## Table of Fermi velocity and density of states near the Fermi level for crystals of space group F-43m

For this exercise we computed the Fermi velocity and density of states near the Fermi level of 13 crystals of space group F-43m with r2SCAN, using VASP, and collected the results in the following table. All calculations start from structures that were relaxed with PBEsol in a previous step. Keep in mind that the mean atomic mass needs no calculation at all: the formula alone determines it.

```
crystal	mean atomic mass (u)	mean Fermi velocity (×10⁵ m/s)	DOS within 0.2 eV of the Fermi level (states/eV per atom)
VAlFeCo	48	2.12	0.53
CrFeCoGe	60	1.81	0.53
CoNi2Cu	60	2.97	0.82
Li2GaPt	70	9.03	0.32
NiCuRuMo	80	2.61	1.03
NiCuRhRu	82	1.92	0.97
NiCuAgSn	87	9.05	0.37
InCu2Ag	87	13.50	0.25
YScGaAu	100	4.56	0.54
ZrHfAlPd	101	2.35	1.52
CaLiPb2	115	6.58	0.40
LuScGaAu	122	4.96	0.49
ScHfGaAu	123	2.33	1.16
```

If you plot the Fermi velocity against the density of states near the Fermi level, most points follow a falling trend, so a higher density of states near the Fermi level usually means a lower Fermi velocity. Not every pair follows the trend. Compare NiCuRuMo and CrFeCoGe: the density of states near the Fermi level is 1.03 states/eV per atom for NiCuRuMo and 0.53 states/eV per atom for CrFeCoGe, while the Fermi velocity is 2.61 ×10⁵ m/s and 1.81 ×10⁵ m/s, so here the Fermi velocity is higher for the crystal whose density of states near the Fermi level is higher. Another counterexample is found in ZrHfAlPd and NiCuRhRu, since ZrHfAlPd has the higher density of states near the Fermi level of the two (1.52 states/eV per atom, compared with 0.97 states/eV per atom for NiCuRhRu) and yet its Fermi velocity, 2.35 ×10⁵ m/s, is higher than the 1.92 ×10⁵ m/s of NiCuRhRu. Of all the crystals here, ZrHfAlPd has the highest density of states near the Fermi level (1.52 states/eV per atom), while InCu2Ag has the lowest (0.25 states/eV per atom).